Below are the defect formation energy and outward shift of the neighbours of 12 point defects in crystals that contain strontium. All values come from MACE-MPA-0 calculations run in MACE.

```
crystal	crystal structure	defect	defect formation energy (eV)	mean outward shift of neighbours (Å)
SrAl4	I4/mmm	Sr vacancy, cell of 24 atoms	2.8	-0.010
SrTaNO2	C2/m	O vacancy (site 4 of 4), cell of 39 atoms	5.8	-0.001
SrMg2FeH8	P-3m1	Fe-on-Mg antisite, cell of 36 atoms	2.5	-0.217
BaSrTi2O6	Pmm2	Ti vacancy, cell of 29 atoms	13.9	0.141
BaSr4O5	Immm	O vacancy (site 1 of 3), cell of 29 atoms	5.5	0.108
SrHfSb2	R-3m	Hf vacancy, cell of 27 atoms	2.8	-0.105
Sr2TiO4	Immm	O vacancy (site 3 of 3), −0.75% biaxial strain in the (100) plane, cell of 34 atoms	5.1	0.117
SrAg2Si2	I4/mmm	Sr vacancy, cell of 24 atoms	3.3	-0.030
Sr2HfSnO6	C2/m	O vacancy (4-fold site), cell of 29 atoms	5.0	-0.071
SrHfCu2Sb4	P4mm	Sr vacancy, cell of 31 atoms	2.7	-0.017
Ba2Sr7	P-3m1	Ba vacancy, cell of 35 atoms	0.8	-0.175
Sr2GaSbO6	I4/m	O vacancy (4-fold site), cell of 39 atoms	3.5	0.025
```

- Ranked by outward shift of the neighbours, the Ti vacancy in BaSrTi2O6 stands at the top with 0.141 Å and the Fe-on-Mg antisite in SrMg2FeH8 at the bottom with -0.217 Å.
- With some exceptions, the crystals whose outward shift of the neighbours is larger also show a higher defect formation energy.
- For the Sr vacancy in SrAl4 and the O vacancy in Sr2HfSnO6, things go the other way: the Sr vacancy in SrAl4 leads in outward shift of the neighbours with -0.010 Å against -0.071 Å, but its defect formation energy is lower, at 2.8 eV compared with 5.0 eV.

Each defect is neutral, and its energy is for atoms exchanged with the pure elements.